### Comparing volume per atom and density across crystals of four elements

For 14 crystals of four elements, we worked out the volume per atom and density. The method was rev-vdW-DF2, and the program was CP2K. The table shows the values. We did not calculate the mean atomic mass. It comes directly from the formula of each crystal.

```
crystal             volume per atom (Å³)  density (g/cm³)  mean atomic mass (u)
ZrTi3NbN5 (I4mm)                   10.42              6.3                    40
Ta3Nb2VN3 (Cm)                     12.95             11.7                    91
TiTaCo2Ru2 (Imm2)                  13.81             11.0                    91
HfTiW2Si4 (Pmm2)                   15.67              9.4                    88
ScZn2Se3F (P-6m2)                  17.88              5.7                    62
PdWSeS3 (P3m1)                     19.32              6.7                    78
Zr2HfSnS8 (P2/m)                   22.46              4.5                    61
PtSnSe2S2 (P2_1/m)                 22.91              6.5                    89
TiSnSe2S2 (P3m1)                   23.02              4.7                    65
Al3SbAsP (P3m1)                    24.55              3.5                    51
ZnSnAsP (Cc)                       24.88              4.8                    72
In3SbAsP (P3m1)                    30.67              5.2                    95
LiZnPTe4 (I-4)                     31.43              4.6                    88
ZnGaInTe4 (I-4)                    32.83              5.5                   109
```

Crystals with a higher density mostly have a smaller volume per atom. This is a trend, not a strict rule. An exception is ZnGaInTe4. Its density is higher than that of Zr2HfSnS8, at 5.5 g/cm³ against 4.5 g/cm³. Its volume per atom is larger, though, at 32.83 Å³ against 22.46 Å³.

Why is ZnGaInTe4 denser than Zr2HfSnS8 if its atoms take more space? Its atoms are heavier on average. The mean atomic mass of ZnGaInTe4 is 109 u, and that of Zr2HfSnS8 is 61 u. The mean density is 4.5 g/cm³ for the 4 crystals that contain phosphorus. It is 7.2 g/cm³ for the other crystals. In the table, the density ranges from 3.5 g/cm³ for Al3SbAsP to 11.7 g/cm³ for Ta3Nb2VN3. So Ta3Nb2VN3 has the highest density and Al3SbAsP the lowest density.